# Crystals that contain aluminium, computed volume per atom and elastic constant C12

Below are 7 crystals that contain aluminium. For each, volume per atom and elastic constant C12 were calculated with PET-OMAD-S, using UPET.

```
crystal    structure  volume per atom (Å³)  C12 (GPa)
Al2GaBN4        P3m1                  9.60      194.3
V2AlRe       Heusler                 13.58      197.8
NbAl2Ru3       P-3m1                 13.94      140.1
TaAlRu2      Heusler                 14.32      147.1
AlBSbN           R3m                 14.38       77.0
Zn2AlCuS4      I-42m                 18.63       66.3
BaLaAl4       P6/mmm                 26.21       18.8
```

Where the elastic constant C12 is higher, the volume per atom is mostly smaller. Compare V2AlRe and Al2GaBN4. For V2AlRe, the elastic constant C12 is 197.8 GPa, for Al2GaBN4 it is 194.3 GPa. So the elastic constant C12 of V2AlRe is higher. But the volume per atom of V2AlRe, 13.58 Å³, is larger than that of Al2GaBN4, 9.60 Å³. The volume per atom is largest for BaLaAl4 (26.21 Å³) and smallest for Al2GaBN4 (9.60 Å³).